Below are 11 point defects in crystals that contain barium with their outward shift of the neighbours, maximum shift of a host atom and density of states near the Fermi level, each calculated in GPAW using PBEsol.

| crystal | crystal structure | defect | mean outward shift of neighbours (Å) | max. shift of a host atom (Å) | DOS within 0.4 eV of the Fermi level (states/eV per atom) |
|---|---|---|---|---|---|
| Ba5Ge3 | P4/ncc | Ge vacancy (next to 1 Ge), cell of 31 atoms | −0.07 | 0.27 | 0.65 |
| BaAl9Fe2 | P6/mmm | Fe vacancy, cell of 23 atoms | 0.00 | 0.09 | 0.42 |
| BaSrSi4 | I-4m2 | Si vacancy (site 1 of 2), cell of 29 atoms | 0.14 | 0.18 | 0.35 |
| BaCu4As2 | R-3m | Ba vacancy, cell of 27 atoms | −0.01 | 0.06 | 0.28 |
| BaAlGe | P-6m2 | Ba vacancy, cell of 23 atoms | 0.02 | 0.07 | 0.48 |
| BaAl4 | I4/mmm | Al vacancy (5-fold site), cell of 44 atoms | −0.11 | 0.14 | 0.32 |
| BaIr2B2 | I4/mmm | Ba vacancy, cell of 24 atoms | −0.01 | 0.23 | 0.30 |
| Ba3Al2Si2 | Immm | Al vacancy, cell of 34 atoms | 0.22 | 0.25 | 0.56 |
| Ba2SiGe | Amm2 | Ba vacancy (next to 8 Ba, 4 Ge and 3 Si), cell of 27 atoms | −0.02 | 0.18 | 0.44 |
| KBaNa4 | P-6m2 | Ba-on-Na antisite (site 3 of 3), cell of 36 atoms | 0.15 | 0.17 | 0.80 |
| Ba2AuPtAs2 | P-6m2 | Au-on-Pt antisite, cell of 24 atoms | 0.08 | 0.08 | 0.27 |

In this set, densities of states near the Fermi level do not follow outward shifts of the neighbours in any clear way. Splitting the table gives a mean outward shift of the neighbours of 0.11 Å for the 3 crystals that contain silicon and 0.01 Å for the rest. Of all entries, the Al vacancy in BaAl4 shows the smallest outward shift of the neighbours, −0.11 Å, and the Al vacancy in Ba3Al2Si2 the largest outward shift of the neighbours, 0.22 Å.